**Silicon vacancies: defect formation energy, outward shift of the neighbours and maximum shift of a host atom**

I ran MACE-MPA-0 calculations in MACE on 9 silicon vacancies to get their defect formation energy, outward shift of the neighbours and maximum shift of a host atom. The table gives the results.

| crystal | crystal structure | defect | defect formation energy (eV) | mean outward shift of neighbours (Å) | max. shift of a host atom (Å) |
|---|---|---|---|---|---|
| ZrSiO | P4/nmm | Si vacancy, cell of 23 atoms | 0.377 | -0.21 | 0.214 |
| W2SiGe | Pmm2 | Si vacancy, cell of 31 atoms | 2.475 | -0.10 | 0.221 |
| Si3Ge5 | P3m1 | Si vacancy (site 2 of 3), cell of 31 atoms | 1.923 | -0.25 | 0.479 |
| Si2Ge | P3m1 | Si vacancy (next to 1 Ge and 3 Si), cell of 23 atoms | 2.574 | -0.24 | 0.491 |
| NiMoSi | half-Heusler | Si vacancy, cell of 23 atoms | 2.682 | 0.05 | 0.077 |
| Si4GePb | P3m1 | Si vacancy (site 2 of 4), cell of 23 atoms | -0.259 | -0.58 | 2.108 |
| Si4GeC | P3m1 | Si vacancy (site 3 of 4), cell of 23 atoms | 2.669 | 0.34 | 0.462 |
| SnSiO4 | P-42_1m | Si vacancy, cell of 23 atoms | 12.740 | 0.12 | 0.196 |
| Si3P4 | I-43d | Si vacancy, cell of 27 atoms | 0.151 | -0.46 | 1.162 |

There is a tendency for the defect formation energy to be higher in crystals whose outward shift of the neighbours is larger, but it does not hold for every pair. An exception I find is the Si vacancy in ZrSiO, whose outward shift of the neighbours (-0.21 Å) is larger than that of the Si vacancy in Si3Ge5 (-0.25 Å) while its defect formation energy (0.377 eV) is lower than that of the Si vacancy in Si3Ge5 (1.923 eV). Of all entries, the Si vacancy in SnSiO4 comes out with the highest defect formation energy (12.740 eV), while the Si vacancy in Si4GePb has the lowest (-0.259 eV). The defect energies are for neutral defects, with atoms exchanged with the pure elements.